Crystals of three elements, computed degree of spin polarisation near the Fermi level, density of states near the Fermi level and net spin moment per atom

The table lists degree of spin polarisation near the Fermi level, density of states near the Fermi level and net spin moment per atom for 7 crystals of three elements, calculated with r2SCAN in the unnamed code. Mean atomic mass is not a calculated result. It follows from the formula.

| crystal | structure | degree of spin polarisation (%) | mean atomic mass (u) | DOS within 0.2 eV of the Fermi level (states/eV per atom) | net moment per atom (μB) |
|---|---|---|---|---|---|
| CaRh2O6 | P-31m | 96.88 | 37.99 | 0.5 | 0.44 |
| In3Co4Au | P-6m2 | 56.66 | 97.15 | 0.7 | 1.00 |
| AlFe3C | Pm-3m | 50.40 | 41.31 | 0.7 | 1.14 |
| HoOs2Sn2 | I4/mmm | 42.85 | 156.56 | 1.2 | 0.77 |
| Ti2CrN3 | Immm | 14.06 | 31.63 | 0.3 | 0.34 |
| MnAl2B6 | R-3m | 11.48 | 19.31 | 0.2 | 0.38 |
| Nb4CrN5 | I4/mmm | 7.63 | 49.37 | 0.4 | 0.30 |

Degree of spin polarisation near the Fermi level ranges from 7.63 % for Nb4CrN5 to 96.88 % for CaRh2O6. Degree of spin polarisation near the Fermi level and net spin moment per atom tend to rise together: where degree of spin polarisation near the Fermi level is higher, net spin moment per atom is usually larger. CaRh2O6 and AlFe3C go against this tendency. CaRh2O6 has the higher degree of spin polarisation near the Fermi level (96.88 % against 50.40 %), yet its net spin moment per atom is smaller: 0.44 μB against 1.14 μB.